### Calculated formation energy and mean nearest-neighbour distance for crystals that contain zinc

We calculate the formation energy and mean nearest-neighbour distance of 17 crystals that contain zinc with PBEsol, running VASP, and collect the results in this table. The calculations do not produce the mean atomic mass. We compute it from the formula.

```
crystal,mean atomic mass (u),formation energy (eV/atom),mean nearest-neighbour distance (Å)
ZnBeO2 (C2/m),26.60,-1.816,1.662
CaZnSi2O6 (C2/c),25.76,-2.718,1.738
ZnGeO2 (Cmc2_1),42.50,-1.249,1.897
ZrZnO3 (C2/m),40.92,-2.646,1.985
Zn2CdO3 (P3m1),48.53,-1.287,2.011
Zn2Sn3O5 (I4/mmm),56.69,-1.107,2.074
MgZn2Si2GeP6 (Cm),39.14,-0.161,2.271
Zn3Sn2As2O2 (I4/mmm),68.38,-0.526,2.382
Zn4Be2Te3Se3 (Cm),74.94,-0.493,2.394
Zn3GaAs2P (P-6m2),63.81,0.017,2.445
LiZn2Ni (Heusler),49.10,-0.244,2.503
Zn4HgTe2Se3 (R3m),95.42,-0.450,2.511
ZnHg2PbSe4 (R3m),123.71,-0.294,2.617
Zn3Sb2 (P4_2/nmc),87.93,0.069,2.624
MgZn4CdTe6 (Cm),96.99,-0.447,2.656
MgZnCd2Te4 (P-4m2),103.11,-0.485,2.740
ZnHg4Te5 (R3m),150.57,-0.182,2.764
```

CaZnSi2O6 shows the lowest formation energy (−2.718 eV/atom), while Zn3Sb2 shows the highest (0.069 eV/atom). A larger mean nearest-neighbour distance generally goes with a higher formation energy in this table. MgZnCd2Te4 breaks the pattern relative to MgZn2Si2GeP6. Its mean nearest-neighbour distance is larger (2.740 Å against 2.271 Å), while its formation energy is lower (−0.485 eV/atom against −0.161 eV/atom). The mean formation energy is −1.621 eV/atom among the 7 crystals that contain oxygen and −0.267 eV/atom among the others. ZrZnO3 and Zn2CdO3 have nearly the same mean nearest-neighbour distance (1.985 Å and 2.011 Å) but clearly different formation energies (−2.646 eV/atom and −1.287 eV/atom).